This table covers 18 crystals that contain indium. It shows formation energy and volume per atom. These were computed with SevenNet-l3i5+D3(BJ), using SevenNet. Unlike the other columns, the mean atomic mass is not computed. The formula gives it.

```
crystal         structure  mean atomic mass (u)  formation energy (eV/atom)  volume per atom (Å³)
Sc2GaInO6              R3                  37.0                      -2.661                 11.60
ScInO3                R32                  41.6                      -2.610                 12.40
Sr3TaIn3Si2O14       P321                  46.5                      -2.593                 14.62
NbInO4               P2/c                  45.3                      -2.208                 12.39
GaInO3                R-3                  46.5                      -1.757                 11.41
GaIn3O6                R3                  51.0                      -1.693                 12.18
Y3InN4               R-3m                  54.7                      -1.392                 14.05
YSc2In2N5             R3m                  47.8                      -1.153                 12.53
Al3InN4              Amm2                  31.5                      -1.071                 11.60
LiInSe2            Pna2_1                  69.9                      -0.862                 25.83
AlGa4InN6              Cm                  42.1                      -0.644                 11.93
Al3In3Se4S2            Cm                  67.1                      -0.599                 26.03
GaIn3Se3S            P3m1                  85.4                      -0.519                 27.69
In4TeSeS2            P3m1                  91.2                      -0.474                 29.45
AlGa2In3N6             Cm                  49.6                      -0.416                 13.34
AlGaIn4N6              P3                  53.3                      -0.337                 14.02
GaIn4As5              I-4                  90.4                      -0.201                 27.41
GaIn5Sb3As3            Cm                 102.8                      -0.114                 30.63
```

GaIn5Sb3As3 has the highest formation energy, at -0.114 eV/atom. Sc2GaInO6 has the lowest, at -2.661 eV/atom. Compare mean atomic mass and formation energy. In most cases, the crystal with the higher mean atomic mass also has the higher formation energy. Compare Sr3TaIn3Si2O14 with Al3InN4. Sr3TaIn3Si2O14 has the higher mean atomic mass: 46.5 u against 31.5 u. Its formation energy is lower, though: -2.593 eV/atom against -1.071 eV/atom. 6 crystals here contain oxygen. Their mean formation energy is -2.254 eV/atom. For the others, it is -0.648 eV/atom. These results say nothing about whether each crystal can be made. Some of them exist only on paper.